For 19 films with (11-20) faces, the surface energy and mean nearest-neighbour distance given here come from MACE-MPA-0+D3(BJ) calculations run in MACE.

\begin{tabular}{lrrrr}
\hline
crystal & crystal structure & film & surface energy (J/m²) & mean nearest-neighbour distance (Å) \\
\hline
AlInCdO4(11-20) & R3m & 6.7 Å & 1.086 & 1.972 \\
Al2SbAs(11-20) & P3m1 & 10.4 Å & 0.693 & 2.485 \\
LaAgO2(11-20) & P6\_3/mmc & 3.8 Å & 0.855 & 2.098 \\
GaAlN2(11-20) & P3m1 & 7.9 Å & 2.228 & 1.868 \\
GaInP2(11-20) & P3m1 & 8.0 Å & 0.748 & 2.389 \\
MgZn3O4(11-20) & P3m1 & 8.1 Å & 1.366 & 1.944 \\
BaHgO2(11-20) & R-3m & 8.4 Å & 0.544 & 2.139 \\
Al2Ga3As5(11-20) & R3m & 8.1 Å & 0.846 & 2.442 \\
MgZnCdO3(11-20) & P3m1 & 6.7 Å & 1.155 & 1.967 \\
MgS2(11-20) & R-3m & 7.9 Å & 0.843 & 2.233 \\
GaInS3(11-20) & R3c & 12.7 Å & 0.423 & 2.307 \\
Ga4InAs2P3(11-20) & R3m & 4.0 Å & 0.748 & 2.366 \\
ZnAl4As4Se(11-20) & R3m & 8.0 Å & 0.820 & 2.422 \\
Li2NbSbO6(11-20) & R-3 & 5.1 Å & 1.121 & 1.924 \\
MgBeO2(11-20) & P3m1 & 7.6 Å & 0.942 & 1.682 \\
Mg4Te3Se(11-20) & P3m1 & 6.8 Å & 0.470 & 2.661 \\
NaBiS2(11-20) & R-3m & 4.0 Å & 0.508 & 2.587 \\
InCuO2(11-20) & R-3m & 6.7 Å & 1.102 & 1.916 \\
ZrZnO3(11-20) & R3c & 5.3 Å & 1.396 & 1.972 \\
\hline
\end{tabular}

The surface energy tends to run against the mean nearest-neighbour distance: a larger mean nearest-neighbour distance usually comes with a lower surface energy. Al2Ga3As5(11-20) and BaHgO2(11-20) go against this tendency: Al2Ga3As5(11-20) has the larger mean nearest-neighbour distance (2.442 Å against 2.139 Å), yet its surface energy is higher (0.846 J/m² against 0.544 J/m²). The mean nearest-neighbour distance ranges from 1.682 Å for MgBeO2(11-20) to 2.661 Å for Mg4Te3Se(11-20).